This section reports calculated values of the Poisson's ratio and elastic constant C33 for 16 crystals of space group P3m1 that contain silicon. All calculations were carried out in the unnamed code at the PBEsol level.

| crystal | Poisson's ratio | C33 (GPa) |
|---|---|---|
| WSi3C4 | 0.2366 | 525.90 |
| TaWSiC | 0.3032 | 489.82 |
| Ti2Si3C5 | 0.3020 | 358.54 |
| SiPbC2 | 0.2353 | 346.35 |
| CoNi2Mo2Si4 | 0.3454 | 292.95 |
| Mg4Si3SnN8 | 0.2858 | 274.24 |
| V2CoNi2Si4 | 0.3328 | 267.20 |
| Nb2CoNi2Si4 | 0.3551 | 260.90 |
| HfTa2SiC4 | 0.3513 | 251.83 |
| HfMoSi | 0.3696 | 246.16 |
| Si11C | 0.2517 | 222.56 |
| ZrNbSi | 0.3773 | 220.69 |
| TiNb2SiC4 | 0.3805 | 187.25 |
| Si7Ge5 | 0.2185 | 177.65 |
| Si11Pb | 0.2857 | 157.70 |
| Si7Sn5 | 0.2751 | 130.10 |

Among the entries, TiNb2SiC4 has the highest Poisson's ratio, at 0.3805, and Si7Ge5 has the lowest Poisson's ratio, at 0.2185. No clear relation between Poisson's ratio and elastic constant C33 can be seen in this table. With a Poisson's ratio of 0.2366, WSi3C4 is nearly matched by SiPbC2 (0.2353) in this respect, yet the elastic constant C33 differs markedly, being 525.90 GPa for WSi3C4 and 346.35 GPa for SiPbC2. A comparison of group means shows that the 3 crystals that contain niobium average 0.3710 in Poisson's ratio, and the others 0.2918.